Calculations with PBE in GPAW 26.7.0 give the Poisson's ratio, Debye temperature and shear modulus of 9 crystals that contain selenium, collected in the table.

| crystal | Poisson's ratio | elastic Debye temperature (K) | shear modulus (GPa) |
|---|---|---|---|
| MnSe (I-4m2) | 0.376 | 196.6 | 13 |
| SiSeS (I2_12_12_1) | 0.201 | 260.4 | 16 |
| AlAgSeS (I2_12_12_1) | 0.353 | 241.9 | 19 |
| ZnCdSe2 (I-42d) | 0.323 | 220.7 | 21 |
| Zn2CdSe2S (Cm) | 0.315 | 252.4 | 24 |
| Cd3PbSe4 (Pm-3m) | 0.295 | 218.2 | 26 |
| Pb4SeS3 (Pm-3m) | 0.260 | 213.2 | 29 |
| Li4SeS (R-3m) | 0.196 | 457.3 | 29 |
| Sr2SeS (P4/mmm) | 0.230 | 288.9 | 30 |

Crystals with a higher Poisson's ratio tend to have a lower Debye temperature. AlAgSeS departs from this trend: its Poisson's ratio of 0.353 exceeds the 0.260 of Pb4SeS3, yet its Debye temperature of 241.9 K is higher than the 213.2 K of Pb4SeS3.